## Computed mean nearest-neighbour distance and surface energy of films with (001) faces

The values of mean nearest-neighbour distance and surface energy in the table come from PET-OMAD-S calculations in UPET on 12 films with (001) faces.

\begin{tabular}{lrrrr}
\hline
crystal & crystal structure & film & mean nearest-neighbour distance (Å) & surface energy (J/m²) \\
\hline
Li2Pt3B(001) & P4\_332 & 8.4 Å & 2.243 & 1.7 \\
PdSe2(001) & Pa-3 & 9.4 Å & 2.450 & 0.3 \\
AlAs(001) & rock salt & 10.6 Å & 2.545 & 0.4 \\
LiZn(001) & Fd-3m & 4.5 Å & 2.633 & 0.9 \\
PdSn(001) & Pnma & 9.4 Å & 2.651 & 1.0 \\
Ga(001) & Cmce & 6.7 Å & 2.667 & 0.6 \\
Pt(001) & fcc & 11.9 Å & 2.733 & 2.1 \\
PtPb4(001) & Ccce & 13.4 Å & 2.793 & 0.6 \\
Hf5Te4(001) & I4/m & 3.8 Å & 2.831 & 1.3 \\
ZrTe(001) & Pnma & 14.0 Å & 2.856 & 1.1 \\
Au(001) & fcc & 8.2 Å & 2.859 & 1.2 \\
LaSe(001) & rock salt & 9.2 Å & 2.950 & 0.4 \\
\hline
\end{tabular}

The surface energy does not follow the mean nearest-neighbour distance in any clear way here.